This brief covers 6 crystals of space group R-3 that contain oxygen. The lattice parameter c, band gap and effective electron mass in the table come from my r2SCAN calculations in the unnamed code.

```
crystal	c (Å)	band gap (eV)	electron mass (mₑ)
CaZnC2O6	16.0119	4.80	1.0
ScVB2O6	14.9285	1.03	5.2
CaCdC2O6	16.6164	4.26	0.8
LuScB2O6	15.7206	5.03	1.9
CaMgC2O6	15.9357	5.87	1.7
ScGaB2O6	14.8090	5.04	1.9
```

I find the largest lattice parameter c for CaCdC2O6 (16.6164 Å) and the smallest for ScGaB2O6 (14.8090 Å). The lattice parameter c and the effective electron mass tend to move in opposite directions in this table. Compare ScVB2O6 with ScGaB2O6: ScVB2O6 has the larger lattice parameter c (14.9285 Å versus 14.8090 Å), but an effective electron mass (5.2 mₑ) that is larger than that of ScGaB2O6 (1.9 mₑ).